We ran G0W0@PBE calculations in VASP on 9 crystals that contain carbon, and what you see in the table are the resulting minimum direct gaps. The structures weren't relaxed again. They had been relaxed with PBEsol before. Unlike the other values, the mean atomic mass doesn't come from a calculation. The formula fixes it.

```
crystal  structure  minimum direct gap (eV)  mean atomic mass (u)
GePbC2       P-4m2                     0.94                    76
TaGaC2      P6_3mc                     1.47                    69
Pb2CO6          C2                     0.83                    58
Si2PbC3      I-4m2                     1.82                    50
TiSiC2      P6_3mc                     1.73                    25
TiCO4        F-43m                     6.44                    21
SiCO4        F-43m                     8.41                    17
SiC3         P-4m2                     2.73                    16
CO2           C2/c                    10.25                    15
```

Among these crystals, CO2 has the largest minimum direct gap, 10.25 eV, while Pb2CO6 has the smallest, 0.83 eV. Now compare mean atomic mass with minimum direct gap: crystals with a higher mean atomic mass mostly have a smaller minimum direct gap. Not every crystal fits, though. GePbC2 has a mean atomic mass of 76 u against 58 u for Pb2CO6, but its minimum direct gap, at 0.94 eV, is larger than the 0.83 eV of Pb2CO6. Take the 4 crystals that contain oxygen. Their mean minimum direct gap is 6.48 eV. For the remaining crystals it's 1.74 eV.